Crystals of space group P4/mmm: minimum direct gaps

The calculations used RPBE as implemented in Quantum ESPRESSO. They were carried out for 8 crystals of space group P4/mmm. The table gives the resulting minimum direct gaps. The calculations used structures relaxed earlier with PBE. The column of mean atomic mass was not calculated. It is derived from each formula.

```
crystal     mean atomic mass (u)  minimum direct gap (eV)
KYTi2O6                    31.97                    2.117
BaSrTi2O6                  41.67                    2.029
LaYGa2O6                   46.33                    3.587
BaTi2PbO6                  53.63                    1.965
LaLuGa2O6                  54.93                    3.567
ZrHfO4                     55.62                    3.448
ScAlBi2O6                  58.59                    1.108
Ba2Hf3PbO9                 77.42                    3.532
```

Sorted by minimum direct gap, the table starts with ScAlBi2O6 at 1.108 eV. It ends with LaYGa2O6 at 3.587 eV. Sorting the crystals by minimum direct gap does not put them in any clear order of mean atomic mass. The minimum direct gap is almost equal for LaLuGa2O6 and Ba2Hf3PbO9, at 3.567 eV and 3.532 eV. The mean atomic mass is not. It is 54.93 u for LaLuGa2O6 and 77.42 u for Ba2Hf3PbO9.